Calculated volume per atom and density for crystals of space group P6_3mc

For 11 crystals of space group P6_3mc, the table gives the volume per atom and density as calculated in VASP 6.6.1 at the PBEsol level. The column for mean atomic mass comes from the formula, not from the calculations.

| crystal | volume per atom (Å³) | mean atomic mass (u) | density (g/cm³) |
|---|---|---|---|
| AlPO4 | 17.679 | 20.3 | 1.9 |
| SrCaMg4 | 29.003 | 37.5 | 2.1 |
| WMoB4 | 9.050 | 53.8 | 9.9 |
| KZnAs | 28.584 | 59.8 | 3.5 |
| TaCrAlC | 12.559 | 68.0 | 9.0 |
| BaReO3 | 15.294 | 74.3 | 8.1 |
| TaInC2 | 15.068 | 79.9 | 8.8 |
| CuTe | 24.186 | 95.6 | 6.6 |
| Cd2TeS | 29.298 | 96.1 | 5.4 |
| HgO | 17.535 | 108.3 | 10.3 |
| Hg3AsSe4I | 28.556 | 124.4 | 7.2 |

Of all entries, Cd2TeS has the largest volume per atom (29.298 Å³) and WMoB4 the smallest volume per atom (9.050 Å³). The volume per atom and the density tend to move in opposite directions: a larger volume per atom usually comes with a lower density. Cd2TeS and AlPO4 go against this tendency. Cd2TeS has the larger volume per atom (29.298 Å³ against 17.679 Å³), yet its density is higher: 5.4 g/cm³ against 1.9 g/cm³. The higher density of Cd2TeS compared with AlPO4 comes from its heavier atoms. The mean atomic mass is 96.1 u for Cd2TeS and 20.3 u for AlPO4, and this outweighs the larger volume per atom of Cd2TeS. The volume per atom hardly separates AlPO4 (17.679 Å³) from HgO (17.535 Å³). Their densities, 1.9 g/cm³ and 10.3 g/cm³, are clearly apart.